Using UPET with PET-OMat-S, I calculated the change in volume per atom, substitution energy and distance to the site's neighbours of 12 silicon-doped crystals that contain nitrogen, and these are the values.

```
crystal      crystal structure                      defect  change in volume (%)  substitution energy (eV)  mean distance to neighbours (Å)
Sc3In2N5                  R-3m  Si-doped, cell of 30 atoms                -3.028                    -0.499                            2.036
GaAl3N4                     Cm  Si-doped, cell of 32 atoms                -1.804                    -0.629                            1.798
AlBN2                     P3m1  Si-doped, cell of 36 atoms                -1.391                     0.391                            1.737
AlGa2N3                 P6_3mc  Si-doped, cell of 36 atoms                -1.288                    -0.834                            1.788
Al3Ga2In3N8               P3m1  Si-doped, cell of 48 atoms                -0.777                    -0.816                            1.811
AlGa2PN2                    Cm  Si-doped, cell of 24 atoms                -0.443                     0.137                            1.953
Al3Ga3PN5                 P3m1  Si-doped, cell of 36 atoms                -0.179                     0.312                            1.803
YSc2AlN4                  P2/m  Si-doped, cell of 32 atoms                 0.082                     2.063                            2.127
Mg3BN3                P6_3/mmc  Si-doped, cell of 56 atoms                 1.188                     2.672                            1.652
Sc3Te3N                  P-62m  Si-doped, cell of 28 atoms                 2.326                     3.472                            2.692
Zr2CN                     R-3m  Si-doped, cell of 32 atoms                 2.903                     3.026                            2.480
LaTaN2O                   Fmmm  Si-doped, cell of 30 atoms                 4.529                     5.603                            2.387
```

The largest change in volume per atom I found is that of Si-doped LaTaN2O (4.529 %). The smallest change in volume per atom is that of Si-doped Sc3In2N5 (-3.028 %). As a tendency, I see a higher substitution energy in the crystals whose change in volume per atom is larger. One exception is Si-doped AlGa2N3: its change in volume per atom is larger than that of Si-doped Sc3In2N5 (-1.288 % against -3.028 %), yet its substitution energy is lower (-0.834 eV against -0.499 eV).

I treat the defects as neutral and give their energies for exchange of atoms with the pure elements.